# Results for crystals of two elements: Fermi velocity and density of states near the Fermi level

For 17 crystals of two elements, Fermi velocity and density of states near the Fermi level were calculated with LDA in VASP 6.6.1. The table sums up what came out. Structural relaxation was done separately and earlier, with r2SCAN. The average atomic mass needs no calculation of this kind, since the formula fixes it.

```
crystal,structure,mean Fermi velocity (×10⁵ m/s),mean atomic mass (u),DOS within 0.2 eV of the Fermi level (states/eV per atom)
GeC,rock salt,6.998,42.3,0.43
SnC,WC type,8.042,65.4,0.47
In2Ir,antifluorite,8.156,140.6,0.50
PdTe,NiAs type,5.730,117.0,0.53
CrAl,P4/nmm,3.343,39.5,0.55
WMo,P4/nmm,4.972,139.9,0.55
TiSi,Cmmm,4.299,38.0,0.56
CuO,P4_2/mmc,2.937,39.8,0.57
WMo2,CdI2 type,7.430,125.2,0.58
IrW,Pmma,5.853,188.0,0.62
TaW,Cmme,5.889,182.4,0.71
CoS,NiAs type,3.170,45.5,0.84
MnPt3,Cu3Au type,3.626,160.0,0.89
NiW,P4/mmm,4.232,121.3,0.92
Ta2I,C2/m,3.538,162.9,0.92
MnPd3,Cu3Au type,2.860,93.5,1.16
NbO2,fluorite,1.889,41.6,1.17
```

Sorting by Fermi velocity mostly sorts by density of states near the Fermi level in reverse: crystals with a higher Fermi velocity generally show a lower density of states near the Fermi level. TaW goes against this: its Fermi velocity is higher than that of CrAl (5.889 ×10⁵ m/s against 3.343 ×10⁵ m/s), yet its density of states near the Fermi level is higher (0.71 states/eV per atom against 0.55 states/eV per atom). In2Ir comes out on top for Fermi velocity with 8.156 ×10⁵ m/s, while NbO2 sits at the bottom with 1.889 ×10⁵ m/s. The Fermi velocity hardly differs between TiSi (4.299 ×10⁵ m/s) and NiW (4.232 ×10⁵ m/s), while the density of states near the Fermi level clearly does (0.56 states/eV per atom and 0.92 states/eV per atom).